For 16 crystals of space group R-3 that contain oxygen, the density and mean nearest-neighbour distance were determined by calculation. The method was PET-OMat-S and the code was UPET 0.3.1. Unlike the other columns, the mean atomic mass is determined by the formula and not by calculation.

| crystal | density (g/cm³) | mean atomic mass (u) | mean nearest-neighbour distance (Å) |
|---|---|---|---|
| MgZrB2O6 | 3.81 | 23.3 | 1.5378 |
| Ba2CuB6O12 | 3.95 | 28.3 | 1.5326 |
| Li8WO6 | 4.17 | 22.4 | 1.9336 |
| Li8PtO6 | 4.43 | 23.1 | 1.9369 |
| TiFeO3 | 4.61 | 30.3 | 1.9304 |
| Y2MnAlO6 | 5.37 | 35.6 | 1.9861 |
| MnNiO3 | 5.42 | 32.3 | 1.9432 |
| VAgO3 | 5.52 | 41.4 | 1.9055 |
| Li2TaNbO6 | 5.82 | 38.4 | 1.9985 |
| ZnGeO3 | 5.97 | 37.2 | 1.9248 |
| CoSnO3 | 6.35 | 45.1 | 2.0690 |
| La2MnFeO6 | 6.46 | 48.5 | 2.0946 |
| Na2HfWO6 | 6.74 | 50.4 | 2.0580 |
| NbAg2BiO6 | 7.61 | 61.4 | 2.0976 |
| Cu2WSnO6 | 7.63 | 52.6 | 1.9899 |
| TiIrO3 | 8.69 | 57.6 | 2.0381 |

The highest density in the table belongs to TiIrO3 (8.69 g/cm³), and the lowest to MgZrB2O6 (3.81 g/cm³). In broad terms, the density tends to be higher where the mean atomic mass is higher.

One exception is MgZrB2O6 relative to Li8WO6. The mean atomic mass is 23.3 u for MgZrB2O6 and 22.4 u for Li8WO6, but the density of MgZrB2O6, 3.81 g/cm³, is lower than the 4.17 g/cm³ of Li8WO6. Although its atoms are heavier, MgZrB2O6 is the less dense of the two because they occupy more space, with a volume per atom of 10.17 Å³ against 8.91 Å³ for Li8WO6.